For 8 crystals of four elements, the table gives the minimum direct gap and volume per atom. These are calculated values, obtained with PBE+D3(BJ) in VASP. The mean atomic mass is not a result of the calculations. It follows directly from the formula of each crystal.

```
crystal             minimum direct gap (eV)  mean atomic mass (u)  volume per atom (Å³)
In8Te2Se5S (Pm)                       0.279                100.04                 30.74
AlGa4In3Se8 (P3m1)                    0.621                 80.13                 26.19
CuAsPCl (P3m1)                        0.647                 51.22                 18.21
Zr2Sn2SeS7 (P3m1)                     1.044                 60.27                 22.68
AlGaIn2Se6 (Cm)                       1.213                 80.02                 26.67
SiGePb2N4 (P3m1)                      1.517                 71.39                 15.73
ZnCd2SnO4 (Amm2)                      1.540                 59.11                 13.87
LiP2HO6 (R32)                         3.275                 16.59                  6.77
```

The minimum direct gap ranges from 0.279 eV for In8Te2Se5S up to 3.275 eV for LiP2HO6. The minimum direct gap and the volume per atom tend to move in opposite directions: crystals with a larger minimum direct gap usually have a smaller volume per atom.

One exception: AlGaIn2Se6 has a larger minimum direct gap than CuAsPCl (1.213 eV against 0.647 eV), while its volume per atom is larger (26.67 Å³ against 18.21 Å³). The mean minimum direct gap is 0.789 eV for the 4 crystals that contain selenium and 1.745 eV for all the others.